## Films that contain aluminium: ionisation energy, mean nearest-neighbour distance and band gap

For 13 films that contain aluminium we compute the ionisation energy, mean nearest-neighbour distance and band gap with PBEsol, using the unnamed code, and collect the results in the table below.

| crystal | crystal structure | film | ionisation energy (eV) | mean nearest-neighbour distance (Å) | band gap (eV) |
|---|---|---|---|---|---|
| Al2In3As5(11-20) | R3m | 6.3 Å | 5.115 | 2.53 | 0.35 |
| AlGaInAs3(110) | C222_1 | 11.0 Å | 4.594 | 2.53 | 0.36 |
| Al2GaIn2As5(11-20) | R3m | 4.1 Å | 5.365 | 2.46 | 1.64 |
| GaAlAs2(11-20) | P3m1 | 8.0 Å | 5.370 | 2.42 | 1.40 |
| ScAlN2(110) | P4/mmm | 6.4 Å | 3.636 | 2.06 | 1.30 |
| Sc2AlInN4(11-20) | R-3m | 6.3 Å | 4.200 | 2.03 | 0.71 |
| Sc3AlN4(010) | C2/m | 6.2 Å | 3.538 | 1.98 | 0.97 |
| Al2GaIn3N6(010) | Cm | 10.0 Å | 5.241 | 1.93 | 0.79 |
| AlIn2Cu3O6(010) | C2/m | 14.2 Å | 4.161 | 1.88 | 0.36 |
| AlN(110) | zinc blende | 15.5 Å | 5.723 | 1.87 | 2.77 |
| NbAlO4(100) | P2_1 | 9.7 Å | 7.507 | 1.86 | 2.54 |
| TaAlO4(010) | Pbcn | 11.3 Å | 7.092 | 1.84 | 3.38 |
| Al2B3AsN6(11-20) | – | 8 Å, As at the surface | 5.898 | 1.61 | 2.55 |

- The band gap spans a range from 0.35 eV for Al2In3As5(11-20) to 3.38 eV for TaAlO4(010).
- The table shows a general tendency for the ionisation energy to rise as the band gap rises.
- One exception concerns Sc3AlN4(010) and Al2In3As5(11-20): Sc3AlN4(010) has the larger band gap, 0.97 eV compared with 0.35 eV, but its ionisation energy, 3.538 eV, is lower than the 5.115 eV of Al2In3As5(11-20).
- The tendency fails again for ScAlN2(110) and AlGaInAs3(110). ScAlN2(110) has the larger band gap, 1.30 eV against 0.36 eV, while its ionisation energy of 3.636 eV remains lower than the 4.594 eV we find for AlGaInAs3(110).
- Consider NbAlO4(100) and Al2B3AsN6(11-20). Their band gap nearly coincides at 2.54 eV and 2.55 eV, while the ionisation energy takes the distinct values 7.507 eV and 5.898 eV.